For 9 crystals of space group Pnma we ran PBEsol calculations in SIESTA 5.4.2. The table shows the resulting band gaps. The mean atomic mass column is not computed by the method. It is fixed by the formula of each crystal.

| crystal | band gap (eV) | mean atomic mass (u) |
|---|---|---|
| KNaS | 2.5 | 31.38 |
| TiPtSi | 0.0 | 90.34 |
| RhGe | 0.0 | 87.77 |
| KNaTe | 2.0 | 63.23 |
| LaRhO3 | 0.5 | 57.96 |
| TiNiGe | 0.0 | 59.73 |
| KNaSe | 2.1 | 47.02 |
| TaAgS3 | 0.4 | 77.00 |
| HfSi | 0.0 | 103.29 |

On the whole, a larger band gap goes with a lower mean atomic mass in this table. Expect some exceptions. Not every pair follows this. For TaAgS3 the band gap is 0.4 eV and the mean atomic mass is 77.00 u. For TiNiGe they are 0.0 eV and 59.73 u. So the larger band gap here comes with the higher mean atomic mass.